**Calculated maximum shift of a host atom and defect formation energy of point defects in crystals that contain tungsten**

Below are 12 point defects in crystals that contain tungsten with their maximum shift of a host atom and defect formation energy, all calculated with SevenNet-l3i5+D3(BJ) using SevenNet.

<table>
<tr><th>crystal</th><th>crystal structure</th><th>defect</th><th>max. shift of a host atom (Å)</th><th>defect formation energy (eV)</th></tr>
<tr><td>W3MoS8</td><td>Pmm2</td><td>Li interstitial, cell of 25 atoms</td><td>0.12</td><td>-1.62</td></tr>
<tr><td>W2Mo2Se7S</td><td>P3m1</td><td>S-on-Se antisite (site 2 of 7), cell of 36 atoms</td><td>0.04</td><td>-0.46</td></tr>
<tr><td>WMo3S8</td><td>Pmm2</td><td>W-on-Mo antisite (site 1 of 3), cell of 24 atoms</td><td>0.02</td><td>0.09</td></tr>
<tr><td>WMoSe2S2</td><td>Pm</td><td>W-on-Mo antisite (next to 1 S and 5 Se), cell of 24 atoms</td><td>0.01</td><td>0.30</td></tr>
<tr><td>WSe2</td><td>P6_3/mmc</td><td>W vacancy, +0.8% biaxial strain in the (0001) plane, cell of 23 atoms</td><td>0.08</td><td>1.31</td></tr>
<tr><td>W3MoSe5S3</td><td>P3m1</td><td>Se vacancy (site 5 of 5), cell of 35 atoms</td><td>0.06</td><td>2.47</td></tr>
<tr><td>WMoTeSe3</td><td>P3m1</td><td>Mo vacancy (next to 3 Se and 3 Te), cell of 35 atoms</td><td>0.11</td><td>2.60</td></tr>
<tr><td>W2Se3S</td><td>Pmn2_1</td><td>Se vacancy (site 3 of 3), cell of 23 atoms</td><td>0.05</td><td>2.61</td></tr>
<tr><td>WS2</td><td>P6_3/mmc</td><td>H interstitial, cell of 25 atoms</td><td>0.21</td><td>2.66</td></tr>
<tr><td>W4Se5S3</td><td>Cm</td><td>S vacancy (site 3 of 3), cell of 23 atoms</td><td>0.14</td><td>3.24</td></tr>
<tr><td>W3Se2S4</td><td>P3m1</td><td>S vacancy (site 1 of 4), cell of 35 atoms</td><td>0.12</td><td>3.30</td></tr>
<tr><td>W2Mo2Se5S3</td><td>P3m1</td><td>Se-on-W antisite (next to 3 S and 3 Se), cell of 36 atoms</td><td>0.29</td><td>4.32</td></tr>
</table>

As a tendency, the maximum shift of a host atom is larger where the defect formation energy is higher. Compare the Se vacancy in W2Se3S and the Li interstitial in W3MoS8: the Se vacancy in W2Se3S has the higher defect formation energy (2.61 eV, -1.62 eV), but the smaller maximum shift of a host atom (0.05 Å, 0.12 Å). The Se-on-W antisite in W2Mo2Se5S3 has the largest maximum shift of a host atom in the table, 0.29 Å. The W-on-Mo antisite in WMoSe2S2 has the smallest maximum shift of a host atom, 0.01 Å. A near-equal defect formation energy (2.61 eV against 2.66 eV) does not give the Se vacancy in W2Se3S and the H interstitial in WS2 a similar maximum shift of a host atom. It is 0.05 Å for the Se vacancy in W2Se3S and 0.21 Å for the H interstitial in WS2. Defect energies here are for neutral defects, with atoms exchanged with the pure elements.